Defect formation energy, outward shift of the neighbours and density of states near the Fermi level for a set of point defects in crystals that contain rhodium

The values of defect formation energy, outward shift of the neighbours and density of states near the Fermi level in this table are calculated, not measured. They come from PBEsol runs in GPAW for 8 point defects in crystals that contain rhodium.

| crystal | crystal structure | defect | defect formation energy (eV) | mean outward shift of neighbours (Å) | DOS within 0.4 eV of the Fermi level (states/eV per atom) |
|---|---|---|---|---|---|
| Al5Rh | Amm2 | Rh-on-Al antisite (site 3 of 5), cell of 36 atoms | −2.50 | −0.02 | 0.36 |
| RhTe | NiAs type | Rh vacancy, cell of 31 atoms | −0.05 | −0.02 | 0.63 |
| AlRh3 | P6_3/mmc | Rh vacancy, cell of 23 atoms | 1.75 | −0.03 | 1.05 |
| Li2GaRh | F-43m | Rh vacancy, cell of 31 atoms | 1.18 | −0.03 | 0.35 |
| RhTe2 | Pa-3 | Te vacancy, cell of 23 atoms | 2.06 | −0.01 | 0.59 |
| RhB | NiAs type | Rh-on-B antisite, cell of 32 atoms | 5.10 | 0.18 | 0.34 |
| Li4RhH4 | I4/m | H vacancy, cell of 35 atoms | 0.95 | 0.07 | 0.14 |
| Rh3Si2 | P-3m1 | Si-on-Rh antisite (11-fold site), cell of 30 atoms | 1.14 | −0.01 | 0.29 |

Where the density of states near the Fermi level is higher, the outward shift of the neighbours is mostly smaller. The Rh vacancy in RhTe and the Rh vacancy in Li2GaRh do not fit the tendency. The density of states near the Fermi level is 0.63 states/eV per atom for the Rh vacancy in RhTe and 0.35 states/eV per atom for the Rh vacancy in Li2GaRh. The outward shift of the neighbours is −0.02 Å for the Rh vacancy in RhTe and −0.03 Å for the Rh vacancy in Li2GaRh, so the outward shift of the neighbours of the Rh vacancy in RhTe is larger.

Each defect is neutral. The pure elements serve as the source and sink of atoms in the energies.